What follows is a table of 9 crystals that contain selenium together with their minimum direct gaps. The values are not measured but calculated, using MS2 as implemented in GPAW 26.7.0. All structures had first been relaxed with PBEsol, and the present calculations were carried out on these relaxed structures. The mean atomic mass in the table is not a result of the calculations but follows directly from the chemical formula.

| crystal | minimum direct gap (eV) | mean atomic mass (u) |
|---|---|---|
| CdPbSeS (R3m) | 1.09 | 108 |
| CdSe (zinc blende) | 0.94 | 96 |
| ZnCd2Te2Se (P3m1) | 0.43 | 104 |
| MgScSe2I (I-4m2) | 2.25 | 71 |
| Zn2SeS (Cm) | 2.06 | 60 |
| MgSe (wurtzite) | 3.39 | 52 |
| Sc2TeSe2 (I-4m2) | 0.52 | 75 |
| Zn4SeS3 (P3m1) | 2.01 | 55 |
| FeSe2 (Pnnm) | 1.37 | 71 |

Of the crystals listed, MgSe has the largest minimum direct gap, 3.39 eV, and ZnCd2Te2Se the smallest, at 0.43 eV. Comparing the minimum direct gap with the mean atomic mass, one finds that a larger minimum direct gap goes with a lower mean atomic mass in most of the table. The tendency does not hold everywhere. Compared with Sc2TeSe2, CdPbSeS has the larger minimum direct gap (1.09 eV against 0.52 eV) but a mean atomic mass that is higher, 108 u against 75 u. A mean minimum direct gap of 0.82 eV is found for the 3 crystals that contain cadmium, and of 1.93 eV for the rest.